### Table of minimum direct gaps, crystals that contain oxygen

The table holds calculated minimum direct gaps of 10 crystals that contain oxygen. Method: PBE0-1/3. Program: VASP. Before these calculations, the structures had been relaxed with r2SCAN. The mean atomic mass comes from the formula, not from the calculations.

```
crystal          minimum direct gap (eV)  mean atomic mass (u)
ZnCd3O4 (Cmmm)                     2.290                    58
MgCdO2 (P4/nmm)                    4.392                    42
CaCdO2 (P4/nmm)                    4.548                    46
Sr3ZnO4 (Cmmm)                     4.939                    49
PbTiO3 (P4mm)                      5.253                    61
Ca3ZnO4 (Cmmm)                     6.121                    31
Ta2O5 (C2/c)                       6.412                    63
ZrO2 (P2_1/c)                      6.873                    41
Mg3ZnO4 (Cmmm)                     6.941                    25
HfO2 (P2_1/c)                      7.257                    70
```

The minimum direct gap is largest for HfO2 (7.257 eV) and smallest for ZnCd3O4 (2.290 eV). Here the mean atomic mass says little about the minimum direct gap. No clear trend is seen. Split the table by whether the crystals contain cadmium. The 3 that do have a mean minimum direct gap of 3.743 eV. The others have a mean of 6.257 eV.